The table below lists the maximum zone-centre phonon frequency without LO shift, minimum optical phonon frequency and formation energy of 14 crystals that contain tantalum, all calculated with PBEsol in GPAW 26.7.0.

| crystal | structure | max. phonon at Γ, no LO shift (cm⁻¹) | min. optical phonon at Γ (cm⁻¹) | formation energy (eV/atom) |
|---|---|---|---|---|
| TaSbO5 | I4mm | 992.4 | -154 | -1.91 |
| YTaSi2O8 | I-4m2 | 1050.9 | 111 | -3.00 |
| Ta2HgMo | Heusler | 188.2 | 117 | 0.27 |
| YTaC2 | R-3m | 678.7 | 146 | -0.58 |
| Ba2TaBiO6 | Pmm2 | 769.1 | 22 | -2.46 |
| TaW2C3 | P-6m2 | 725.6 | 128 | -0.25 |
| TaAs2 | I4/mmm | 219.4 | 167 | -0.33 |
| TaNbBi2 | Imm2 | 214.9 | 82 | 0.35 |
| TiTaSi | half-Heusler | 288.3 | 142 | 0.67 |
| TaAlO4 | I-4m2 | 732.6 | 172 | -2.90 |
| HfTa3C4 | Pmmm | 686.1 | 94 | -0.77 |
| TaWC | P3m1 | 682.9 | 144 | -0.39 |
| TaNbP2 | P-6m2 | 405.2 | 189 | -1.06 |
| NaTaO3 | P4/mbm | 906.0 | 44 | -2.68 |

There is a general tendency for a higher formation energy to come with a lower maximum zone-centre phonon frequency without LO shift, with some exceptions. An exception to this trend shows up with TaW2C3 and TaNbP2. Although TaW2C3 has the higher formation energy of the two (-0.25 eV/atom against -1.06 eV/atom), its maximum zone-centre phonon frequency without LO shift is higher, at 725.6 cm⁻¹ against 405.2 cm⁻¹.

The mean formation energy is -2.59 eV/atom among the 5 crystals that contain oxygen and -0.23 eV/atom among the rest. The formation energy spans from -3.00 eV/atom for YTaSi2O8 up to 0.67 eV/atom for TiTaSi. The table lists the phonon frequencies, with imaginary frequencies written as negative numbers. An imaginary frequency means the structure would not stay in this form.